### A table of elastic constant C11, volume per atom and shear modulus for crystals that contain platinum

Each row of the table is one of 7 crystals that contain platinum, and the columns give the elastic constant C11, volume per atom and shear modulus. These numbers were not measured but calculated, with SevenNet-l3i5 in SevenNet 0.13.0.

| crystal | structure | C11 (GPa) | volume per atom (Å³) | shear modulus (GPa) |
|---|---|---|---|---|
| CoPt | WC type | 339.19 | 13.7 | 66.45 |
| TiAlPtRu | P4mm | 266.56 | 14.9 | 51.87 |
| Ti2CuPt | P4/mmm | 155.23 | 15.2 | 19.41 |
| PtIrSi | half-Heusler | 295.21 | 15.4 | 46.69 |
| GdCdHgPt | F-43m | 83.81 | 22.2 | 9.79 |
| Co2PtIr | I-4m2 | 306.60 | 13.0 | 80.93 |
| Co3PdPt2 | P4/mmm | 330.46 | 13.5 | 78.20 |

As a rule, crystals with a higher shear modulus have a smaller volume per atom, though the rule does not hold in every case. PtIrSi does not follow this pattern. Its shear modulus of 46.69 GPa is higher than the 19.41 GPa of Ti2CuPt, yet its volume per atom, 15.4 Å³, is larger than that of Ti2CuPt (15.2 Å³).